We ran SevenNet-l3i5 calculations in SevenNet for 14 crystals of space group P-3m1. The table shows the resulting longitudinal speed of sound and mean nearest-neighbour distance. The column for mean atomic mass comes from the formula alone.

\begin{tabular}{lrrr}
\hline
crystal & longitudinal speed of sound (km/s) & mean atomic mass (u) & mean nearest-neighbour distance (Å) \\
\hline
Hf3V3Al6C10 & 7.358 & 44.1 & 2.0752 \\
MnNiP2 & 6.122 & 43.9 & 2.3177 \\
Zr2HfN3 & 6.687 & 67.2 & 2.2612 \\
MnCrAs2 & 5.062 & 64.2 & 2.5239 \\
Sr3HfTi2O9 & 7.034 & 45.4 & 2.1398 \\
Zr2TaC2N & 6.856 & 66.9 & 2.2895 \\
Mn9AgIr2N3 & 5.654 & 68.6 & 2.0814 \\
Ag8OF3 & 3.616 & 78.0 & 2.4264 \\
TiV2MoN4 & 7.126 & 37.7 & 2.1106 \\
SrHfI2 & 3.297 & 130.0 & 3.1386 \\
HfNb2C3 & 7.239 & 66.7 & 2.2696 \\
Na3Ta2SbO9 & 7.253 & 46.4 & 2.1488 \\
Na3TaSb2O9 & 7.442 & 42.5 & 2.1416 \\
Co2RuSi6 & 6.069 & 43.0 & 2.2956 \\
\hline
\end{tabular}

- The longitudinal speed of sound and the mean nearest-neighbour distance tend to move in opposite directions.
- An example against the trend: HfNb2C3 has a longitudinal speed of sound of 7.239 km/s, Mn9AgIr2N3 one of 5.654 km/s. The mean nearest-neighbour distance of HfNb2C3 is 2.2696 Å, which is larger than 2.0814 Å for Mn9AgIr2N3.
- The longitudinal speed of sound ranges from 3.297 km/s for SrHfI2 to 7.442 km/s for Na3TaSb2O9.